We calculated the mean nearest-neighbour distance and surface energy of 16 films that contain platinum with PET-OMAD-S, running the calculations in UPET 0.3.1. The table gathers the results.

```
crystal         crystal structure    film  mean nearest-neighbour distance (Å)  surface energy (J/m²)
NiPtSi2(010)               Pmc2_1  17.6 Å                               2.3176                  2.211
Cu2Pt(100)                 P2_1/m   8.9 Å                               2.4640                  1.977
Cu6Pt(100)                   C2/m  12.9 Å                               2.4856                  1.760
Pd2Pt3(100)                  C2/m   8.0 Å                               2.6684                  1.739
Zn2PdPt(001)                 Cmcm   8.1 Å                               2.5976                  1.552
PdPtSi2(010)               P2_1/m   3.6 Å                               2.3871                  1.435
HfPtSi2(100)               Pmn2_1   8.2 Å                               2.5227                  1.351
PdPtAs4(100)                  P-1  16.7 Å                               2.4224                  1.190
Pt2SiGe(010)               P2_1/m   3.7 Å                               2.4093                  1.159
PtTeSe(11-20)                P3m1   9.8 Å                               2.5001                  0.971
MgPtSb(110)          half-Heusler  11.2 Å                               2.6495                  0.963
CuPtSn2(10-10)              P-3m1   7.1 Å                               2.6116                  0.950
In2Pt(111)           antifluorite  11.0 Å                               2.7428                  0.827
PtSn2(111)               fluorite   7.6 Å                               2.7605                  0.617
PtI2(010)                  P2_1/c  12.8 Å                               2.6047                  0.423
PdPtTe4(010)               P2_1/c   9.9 Å                               2.6853                  0.338
```

A crystal with a larger mean nearest-neighbour distance will, more often than not, have a lower surface energy. Not every pair follows this rule. Pd2Pt3(100) has a larger mean nearest-neighbour distance than PtTeSe(11-20) (2.6684 Å against 2.5001 Å), yet its surface energy is higher: 1.739 J/m² against 0.971 J/m². The same kind of deviation appears for Zn2PdPt(001) and Pt2SiGe(010). Although Zn2PdPt(001) has the larger mean nearest-neighbour distance of the two (2.5976 Å versus 2.4093 Å), its surface energy is higher: 1.552 J/m² for Zn2PdPt(001) and 1.159 J/m² for Pt2SiGe(010).